Below are the change in volume per atom and distance to the site's neighbours of 6 point defects in crystals that contain ruthenium. The values come from PET-OMAD-S calculations done in UPET 0.3.1, not from measurement.

\begin{tabular}{lrrrr}
\hline
crystal & crystal structure & defect & change in volume (\%) & mean distance to neighbours (Å) \\
\hline
SrRuO3 & Cmcm & 8.33\% N & 0.794 & 1.8521 \\
AlRu & CsCl type & As-doped, cell of 32 atoms & 0.879 & 2.6955 \\
Rh3Ru7 & P-6m2 & 11.1\% Pt & 0.388 & 2.7013 \\
PdRuSi4 & R-3m & 6.25\% As & 1.248 & 2.7125 \\
RuGe & P2\_13 & Sb-doped, cell of 32 atoms & 1.534 & 2.8416 \\
ZrRuAs & P-62m & Ta-doped, cell of 27 atoms & -0.795 & 3.0104 \\
\hline
\end{tabular}

The largest distance to the site's neighbours belongs to Ta-doped ZrRuAs, at 3.0104 Å. The smallest belongs to SrRuO3 with 8.33% N, at 1.8521 Å. No clear tendency links the change in volume per atom to the distance to the site's neighbours in this table.